# Crystals of the Cu3Au type that contain palladium, calculated formation energy, phonon-limited resistivity at 300 K and lattice parameter a

Calculations with PBEsol in the unnamed plane-wave code gave the formation energy, phonon-limited resistivity at 300 K and lattice parameter a shown here. The set covers 6 crystals of the Cu3Au type that contain palladium. The mean atomic mass was not computed in these runs. It is set by the composition.

| crystal | formation energy (eV/atom) | resistivity from phonons at 300 K (μΩ cm) | a (Å) | mean atomic mass (u) |
|---|---|---|---|---|
| Au3Pd | -0.0750 | 2.5 | 4.028 | 174.3 |
| Ag3Pd | -0.0486 | 2.0 | 4.004 | 107.5 |
| AuPd3 | -0.0517 | 6.0 | 3.926 | 129.1 |
| MgPd3 | -0.4546 | 9.0 | 3.906 | 85.9 |
| TiPd3 | -0.6771 | 11.8 | 3.867 | 91.8 |
| Cu3Pd | -0.0950 | 2.7 | 3.654 | 74.3 |

The phonon-limited resistivity at 300 K is highest for TiPd3 and lowest for Ag3Pd. The two values are 11.8 μΩ cm and 2.0 μΩ cm. A higher formation energy usually goes with a lower phonon-limited resistivity at 300 K in this table. Compare AuPd3 and Au3Pd. AuPd3 has the higher formation energy, -0.0517 eV/atom against -0.0750 eV/atom. Its phonon-limited resistivity at 300 K, 6.0 μΩ cm, is still higher than the 2.5 μΩ cm of Au3Pd.